## Calculated maximum atomic spin moments of crystals that contain sulfur

This table records the maximum atomic spin moments calculated for 6 crystals that contain sulfur. GPAW was used with PBE throughout. Structural relaxation had been done beforehand with rVV10. The mean atomic mass was taken from the formula and was not calculated.

```
crystal	max. spin moment of an atom (μB)	mean atomic mass (u)
VFeP2S6 (C2)	2.99	36.1
VNiP2S6 (C2)	2.16	36.4
CrSBr (Pmmn)	2.77	54.7
CoSBr (Pmmn)	0.01	57.0
ReSnSeS3 (P3m1)	0.81	80.0
Re2SeS3 (P3m1)	0.00	91.3
```

In most cases, a larger maximum atomic spin moment went with a lower mean atomic mass. One counterexample was CrSBr, whose maximum atomic spin moment of 2.77 μB was larger than that of VNiP2S6, at 2.16 μB. Its mean atomic mass, 54.7 u, was nevertheless higher than the 36.4 u found for VNiP2S6.

Not all of the crystals here are known to be makeable. Calculations of this kind did not decide this, and some exist only on paper.